Calculations with PET-OMat-S in UPET 0.3.1 were carried out for 6 films that contain indium, and the resulting mean nearest-neighbour distance and surface energy are collected below.

\begin{tabular}{lrrrr}
\hline
crystal & crystal structure & film & mean nearest-neighbour distance (Å) & surface energy (J/m²) \\
\hline
ScInN2(11-20) & R-3m & 6.6 Å & 2.13 & 1.80 \\
VInC2(11-20) & R3m & 10.2 Å & 1.93 & 1.35 \\
InN(10-10) & wurtzite & 12.3 Å & 2.14 & 1.19 \\
InPd2Sb(100) & Pmma & 10.5 Å & 2.72 & 0.47 \\
GaInAs2(100) & Pmn2\_1 & 12.4 Å & 2.53 & 0.39 \\
GaIn4Bi5(100) & I-4m2 & 4.8 Å & 2.90 & 0.22 \\
\hline
\end{tabular}

Values of the surface energy range from 0.22 J/m² for GaIn4Bi5(100) to 1.80 J/m² for ScInN2(11-20). On the whole, the mean nearest-neighbour distance is smaller where the surface energy is higher, although the tendency is not strict. The tendency does not hold for ScInN2(11-20) compared with VInC2(11-20). With surface energy values of 1.80 J/m² and 1.35 J/m², their mean nearest-neighbour distances are 2.13 Å and 1.93 Å, so the mean nearest-neighbour distance of ScInN2(11-20) is larger.